**How crystals of space group R-3m compare in transverse speed of sound and density**

For 15 crystals of space group R-3m, we calculate the transverse speed of sound and density with MACE-MPA-0+D3(BJ), running the calculations in MACE, and collect the results in the table below. We take the mean atomic mass straight from each formula rather than from the calculations.

```json
[
  {"crystal": "SiC5N8", "mean atomic mass (u)": 14.3, "transverse speed of sound (km/s)": 6.45, "density (g/cm³)": 3.59},
  {"crystal": "LiInS2", "mean atomic mass (u)": 46.5, "transverse speed of sound (km/s)": 3.14, "density (g/cm³)": 4.26},
  {"crystal": "SrCaO2", "mean atomic mass (u)": 39.9, "transverse speed of sound (km/s)": 3.99, "density (g/cm³)": 4.31},
  {"crystal": "Rb2CdSeSO6", "mean atomic mass (u)": 44.6, "transverse speed of sound (km/s)": 2.14, "density (g/cm³)": 4.35},
  {"crystal": "Sc3Zn2GaO8", "mean atomic mass (u)": 33.1, "transverse speed of sound (km/s)": 3.90, "density (g/cm³)": 4.70},
  {"crystal": "Mg2TeSe", "mean atomic mass (u)": 63.8, "transverse speed of sound (km/s)": 2.78, "density (g/cm³)": 4.71},
  {"crystal": "Sc4GaN5", "mean atomic mass (u)": 32.0, "transverse speed of sound (km/s)": 5.46, "density (g/cm³)": 4.91},
  {"crystal": "Sn2TeS3", "mean atomic mass (u)": 76.9, "transverse speed of sound (km/s)": 2.04, "density (g/cm³)": 5.11},
  {"crystal": "AlGaCu2O4", "mean atomic mass (u)": 36.0, "transverse speed of sound (km/s)": 3.41, "density (g/cm³)": 5.64},
  {"crystal": "Zr4BiSb3O14", "mean atomic mass (u)": 52.9, "transverse speed of sound (km/s)": 3.38, "density (g/cm³)": 6.35},
  {"crystal": "YSc2In2N5", "mean atomic mass (u)": 47.8, "transverse speed of sound (km/s)": 4.09, "density (g/cm³)": 6.42},
  {"crystal": "LuAl2CNO", "mean atomic mass (u)": 45.2, "transverse speed of sound (km/s)": 4.33, "density (g/cm³)": 6.44},
  {"crystal": "Zr3HfO8", "mean atomic mass (u)": 48.3, "transverse speed of sound (km/s)": 3.55, "density (g/cm³)": 7.22},
  {"crystal": "ZrHf3O8", "mean atomic mass (u)": 62.9, "transverse speed of sound (km/s)": 3.34, "density (g/cm³)": 9.62},
  {"crystal": "Hf5SiN8", "mean atomic mass (u)": 73.8, "transverse speed of sound (km/s)": 2.99, "density (g/cm³)": 10.08}
]
```

Between Sn2TeS3, at 2.04 km/s, and SiC5N8, at 6.45 km/s, lie the transverse speeds of sound of all the other crystals. The table shows an opposing tendency: a higher transverse speed of sound usually goes with a lower mean atomic mass.

The trend does not hold for Zr4BiSb3O14 and Rb2CdSeSO6. The transverse speed of sound of Zr4BiSb3O14 (3.38 km/s) exceeds that of Rb2CdSeSO6 (2.14 km/s), while the mean atomic mass of Zr4BiSb3O14 (52.9 u) is higher than the 44.6 u of Rb2CdSeSO6. The 3 crystals that contain sulfur have a mean transverse speed of sound of 2.44 km/s, while the others average 3.97 km/s.